Table of bulk modulus, lattice parameter a and longitudinal speed of sound for crystals of the CsCl type

Calculated values of bulk modulus, lattice parameter a and longitudinal speed of sound for 20 crystals of the CsCl type follow. Method: CHGNet 0.3.0. Program: the chgnet package.

```
crystal  bulk modulus (GPa)   a (Å)  longitudinal speed of sound (km/s)
YHg                   59.64  3.7314                                2.77
YAu                   76.86  3.6123                                2.94
LuZn                  61.71  3.5019                                2.91
ScAg                  63.45  3.4437                                3.38
ZrZn                  80.55  3.3363                                3.64
VMn                  192.57  2.8783                                5.66
YZn                   54.08  3.5875                                3.49
HfRu                 206.44  3.2468                                4.15
ScRu                 174.54  3.2109                                5.28
LiPb                  31.69  3.5597                                2.17
MgSc                  31.88  3.5789                                4.07
VRu                  186.42  3.0130                                4.81
HfV                  162.11  3.2930                                4.20
AlNi                 159.21  2.8863                                5.66
CoGe                 237.06  2.9020                                5.50
AlCo                 170.14  2.8542                                6.31
HfCo                 139.85  3.1606                                3.61
YMg                   47.23  3.8029                                4.16
ZrV                  140.78  3.3275                                5.21
LaZn                  43.78  3.7571                                2.91
```

Where the bulk modulus is higher, the lattice parameter a is mostly smaller. Against this, HfRu has a higher bulk modulus than AlNi (206.44 GPa against 159.21 GPa) but a larger lattice parameter a (3.2468 Å against 2.8863 Å). The bulk modulus is highest for CoGe and lowest for LiPb, at 237.06 GPa and 31.69 GPa.